For 7 crystals of space group P6_3/mmc, the density, mean nearest-neighbour distance and minimum direct gap were obtained from BEEF-vdW calculations in VASP 6.6.1 and are collected in the following table. The mean atomic mass in the table is not a result of the calculations but follows directly from the chemical formula.

| crystal | density (g/cm³) | mean nearest-neighbour distance (Å) | minimum direct gap (eV) | mean atomic mass (u) |
|---|---|---|---|---|
| Na2CO3 | 2.3 | 1.703 | 3.352 | 17.66 |
| NaBeP | 2.0 | 2.438 | 1.891 | 20.99 |
| NaBeAs | 3.1 | 2.532 | 1.488 | 35.64 |
| NaBeSb | 3.6 | 2.730 | 1.631 | 51.25 |
| MoTe2 | 7.2 | 2.747 | 0.987 | 117.05 |
| WTe2 | 9.0 | 2.750 | 0.972 | 146.35 |
| NaBeBi | 5.2 | 2.807 | 0.703 | 80.33 |

On the whole, crystals with a larger mean nearest-neighbour distance are found to have a smaller minimum direct gap. Contrary to this tendency, NaBeSb has a larger mean nearest-neighbour distance than NaBeAs (2.730 Å against 2.532 Å), while its minimum direct gap is larger (1.631 eV against 1.488 eV). The minimum direct gap ranges from 0.703 eV for NaBeBi to 3.352 eV for Na2CO3. Down the group, the minimum direct gap varies without a consistent direction: NaBeP 1.891 eV, NaBeAs 1.488 eV, NaBeSb 1.631 eV, NaBeBi 0.703 eV.